## Crystals of four elements: Young's modulus, volume per atom, minimum direct gap and maximum zone-centre phonon frequency without LO shift

The following table collects the Young's modulus, volume per atom, minimum direct gap and maximum zone-centre phonon frequency without LO shift for 15 crystals of four elements. Every entry comes from a calculation with PBEsol in VASP. As always with such calculations, they do not show whether all of these crystals can be made, and some have only been studied on paper.

| crystal | structure | Young's modulus (GPa) | volume per atom (Å³) | minimum direct gap (eV) | max. phonon at Γ, no LO shift (cm⁻¹) |
|---|---|---|---|---|---|
| CsMo2BiO8 | P-3m1 | 26.30 | 21.785 | 3.546 | 941 |
| BeCd3Se2S2 | P3m1 | 49.19 | 23.625 | 0.843 | 575 |
| Sr3ZrTi2O9 | P-3m1 | 262.40 | 12.551 | 2.398 | 845 |
| AlGaAg2Se4 | I-4 | 50.02 | 24.184 | 0.649 | 342 |
| YSc2AlN4 | I4/mmm | 343.06 | 11.442 | 0.276 | 538 |
| AlGa2As2P | Cm | 111.61 | 21.872 | 1.258 | 416 |
| ZrSi4GeN8 | F-43m | 346.14 | 9.437 | 3.140 | 1020 |
| AlGa3Sb2As2 | P-4m2 | 86.33 | 25.754 | 0.309 | 350 |
| Al5InAs3P3 | Cm | 101.81 | 22.398 | 1.569 | 408 |
| MgZnCd3Te5 | R3m | 39.19 | 32.767 | 0.841 | 268 |
| Sr2TiSnO6 | Fm-3m | 250.02 | 12.613 | 3.173 | 819 |
| ZrSi3Ge2N8 | C2 | 229.03 | 10.961 | 1.849 | 939 |
| NaAgBrCl | R3m | 26.95 | 22.706 | 2.201 | 168 |
| LuScInN3 | Imm2 | 294.91 | 12.264 | 1.460 | 540 |
| Cs2NaYCl6 | Fm-3m | 28.94 | 30.255 | 5.044 | 285 |

Of all the crystals listed, ZrSi4GeN8 has the highest Young's modulus, 346.14 GPa, while CsMo2BiO8 has the lowest, 26.30 GPa. As a rule, a higher Young's modulus tends to come with a smaller volume per atom in this table, though not in every case. Compare AlGa3Sb2As2 and CsMo2BiO8. AlGa3Sb2As2 has the higher Young's modulus, 86.33 GPa against 26.30 GPa. But its volume per atom, 25.754 Å³, is larger than the 21.785 Å³ of CsMo2BiO8. If we pick out the 4 crystals that contain nitrogen, their mean Young's modulus is 303.29 GPa, compared with 93.89 GPa for the remaining ones.